**Point defects in crystals that contain antimony: defect formation energy, maximum shift of a host atom and density of states near the Fermi level**

The table lists defect formation energy, maximum shift of a host atom and density of states near the Fermi level for 9 point defects in crystals that contain antimony. All values were calculated with PBEsol in VASP.

```
crystal    crystal structure                                        defect  defect formation energy (eV)  max. shift of a host atom (Å)  DOS within 0.4 eV of the Fermi level (states/eV per atom)
Pt7Sb                  Fm-3m  Pt vacancy (next to 12 Pt), cell of 31 atoms                          1.25                           0.05                                                      0.981
Y2CuAuSb4              P-4m2            Y-on-Cu antisite, cell of 32 atoms                         -0.57                           0.16                                                      0.270
Ga4Sb3As                 R3m    Ga vacancy (site 3 of 4), cell of 31 atoms                          1.83                           0.40                                                      0.235
Zr4GeSb7                  Pm    Sb vacancy (site 7 of 7), cell of 23 atoms                          1.37                           0.29                                                      0.391
HfTiCuSb3               Pmm2           Hf-on-Ti antisite, cell of 24 atoms                         -0.07                           0.07                                                      0.598
InAg5SnSb               Pmm2           Sn-on-In antisite, cell of 32 atoms                          0.22                           0.10                                                      0.322
PdSbSe                 P2_13              C interstitial, cell of 25 atoms                          4.20                           0.97                                                      0.430
Ru3Sb             Cu3Au type                  Ru vacancy, cell of 31 atoms                          0.91                           0.04                                                      1.537
PdSb               NiAs type           Sb-on-Pd antisite, cell of 32 atoms                          1.22                           0.18                                                      0.449
```

For the Ru vacancy in Ru3Sb the density of states near the Fermi level is 1.537 states/eV per atom, the highest value here. For the Ga vacancy in Ga4Sb3As it is 0.235 states/eV per atom, the lowest value. A larger maximum shift of a host atom tends to go with a lower density of states near the Fermi level. This is a tendency, not a strict rule. An exception: the C interstitial in PdSbSe has a larger maximum shift of a host atom than the Y-on-Cu antisite in Y2CuAuSb4 (0.97 Å against 0.16 Å), yet its density of states near the Fermi level of 0.430 states/eV per atom is higher than the 0.270 states/eV per atom of the Y-on-Cu antisite in Y2CuAuSb4. The same happens for the Sb-on-Pd antisite in PdSb and the Sn-on-In antisite in InAg5SnSb. Of the two, the Sb-on-Pd antisite in PdSb has the larger maximum shift of a host atom (0.18 Å vs. 0.10 Å). Its density of states near the Fermi level is still higher (0.449 states/eV per atom vs. 0.322 states/eV per atom).